The table lists surface energy and mean nearest-neighbour distance for 8 films that contain molybdenum, all computed with MACE-MPA-0 in MACE.

| crystal | crystal structure | film | surface energy (J/m²) | mean nearest-neighbour distance (Å) |
|---|---|---|---|---|
| MoP4(001) | C2/c | 11.0 Å | 0.926 | 2.232 |
| Pd4Mo(10-11) | R-3m | 7.1 Å | 1.724 | 2.691 |
| MoSiC2(11-20) | P3m1 | 4.6 Å | 2.118 | 1.879 |
| Mo6C5(110) | C2/m | 13.3 Å | 2.301 | 2.034 |
| TiMoN(110) | I4_1md | 5.9 Å | 2.406 | 1.996 |
| NbMo(100) | P2/m | 3.7 Å | 2.480 | 2.501 |
| W2Mo(10-10) | P-3m1 | 3.8 Å | 3.325 | 2.516 |
| WMo4C5(010) | Amm2 | 21.7 Å | 3.343 | 2.167 |

There is no clear relation between the surface energy and the mean nearest-neighbour distance in this table. Pd4Mo(10-11) has the largest mean nearest-neighbour distance (2.691 Å), MoSiC2(11-20) the smallest (1.879 Å).